Computed values of the minimum optical phonon frequency, density and maximum zone-centre phonon frequency without LO shift are given for 8 crystals that contain silicon. We used MACE-MPA-0 within MACE.

| crystal | structure | min. optical phonon at Γ (cm⁻¹) | density (g/cm³) | max. phonon at Γ, no LO shift (cm⁻¹) |
|---|---|---|---|---|
| Zr2TiVSi4 | Pmm2 | 60.33 | 5.0 | 361 |
| Ti2CoNiSi2 | Pmn2_1 | 118.80 | 5.7 | 407 |
| Ni3MoSi2Ge2 | Pm | 105.61 | 7.2 | 356 |
| Ti2W3Si4 | C2/m | 74.43 | 9.7 | 382 |
| Ir3SiO8 | Immm | 127.23 | 9.8 | 749 |
| Hf2Si3C5 | P3m1 | 19.47 | 6.6 | 791 |
| WMoSi4 | Cmmm | 144.27 | 8.0 | 394 |
| Si2GePbO8 | P3 | −87.48 | 3.4 | 1089 |

Ir3SiO8 has the highest density in the table, at 9.8 g/cm³. Si2GePbO8 has the lowest, at 3.4 g/cm³. In most cases, the crystals with a higher minimum optical phonon frequency also have a higher density. An exception appears for Ti2CoNiSi2 and Ti2W3Si4. Their minimum optical phonon frequencies are 118.80 cm⁻¹ and 74.43 cm⁻¹, so the minimum optical phonon frequency of Ti2CoNiSi2 is higher. Their densities are 5.7 g/cm³ and 9.7 g/cm³, so the density of Ti2CoNiSi2 is lower. A negative phonon frequency in this table corresponds to an imaginary mode. This result implies that the crystal is not stable in the given structure.